Here 6 crystals of space group I4/mmm are listed with effective hole mass and band gap. These values were calculated in Quantum ESPRESSO with LDA. Relaxation of the structures was done separately, with PBEsol. The mean atomic mass is taken from the formula, not from the calculations.

```
crystal    hole mass (mₑ)  mean atomic mass (u)  band gap (eV)
KCuO                4.150                  39.5           1.24
KAgO                3.010                  54.3           1.51
BaO2                2.787                  56.4           2.03
SrO2                2.301                  39.9           2.70
Rb3Ca2Cl7           2.032                  48.7           4.61
Ca2SiO4             1.118                  24.6           4.20
```

Crystals with a larger band gap mostly have a smaller effective hole mass. The rule has exceptions. The tendency fails for Rb3Ca2Cl7 and Ca2SiO4. The band gap is 4.61 eV for Rb3Ca2Cl7 and 4.20 eV for Ca2SiO4. The effective hole mass is 2.032 mₑ for Rb3Ca2Cl7 and 1.118 mₑ for Ca2SiO4, so that of Rb3Ca2Cl7 is larger. Of the crystals in the table, KCuO has the largest effective hole mass, at 4.150 mₑ. The smallest effective hole mass belongs to Ca2SiO4, at 1.118 mₑ.